The table below collects the exciton binding energy and energy of the first bright exciton for 11 crystals that contain nitrogen, computed with HSE06+BSE in VASP. Before any of these calculations, the crystal structures had been relaxed with HSE06, which is another method. Mean atomic mass is different: there is no calculation behind it, just the chemical formula.

```
crystal    structure  binding energy of the lowest direct exciton (eV)  mean atomic mass (u)  first bright exciton (eV)
CaNbNO2         P4mm                                               0.6                  35.8                      2.860
KN3             R-3m                                               4.1                  20.3                      4.412
PNO       I2_12_12_1                                               1.2                  20.3                      6.021
Li6I3N         P-3m1                                               0.5                  43.6                      2.774
ScN      zinc blende                                               0.4                  29.5                      3.312
MgCN2          I-42d                                               1.4                  16.1                      4.478
AsNO      I2_12_12_1                                               0.9                  35.0                      3.744
ScB3N4          Amm2                                               0.4                  16.7                      1.426
ZnCN2          I-42d                                               0.8                  26.4                      4.478
SbNO      I2_12_12_1                                               0.7                  50.6                      2.247
Li6NCl3        P-3m1                                               0.6                  16.2                      2.861
```

Most of the time, the crystal with the larger exciton binding energy is also the one with the higher energy of the first bright exciton. Take SbNO and ScN, though. The exciton binding energy of SbNO is larger, 0.7 eV to 0.4 eV, but its energy of the first bright exciton, at 2.247 eV, is lower than the 3.312 eV of ScN.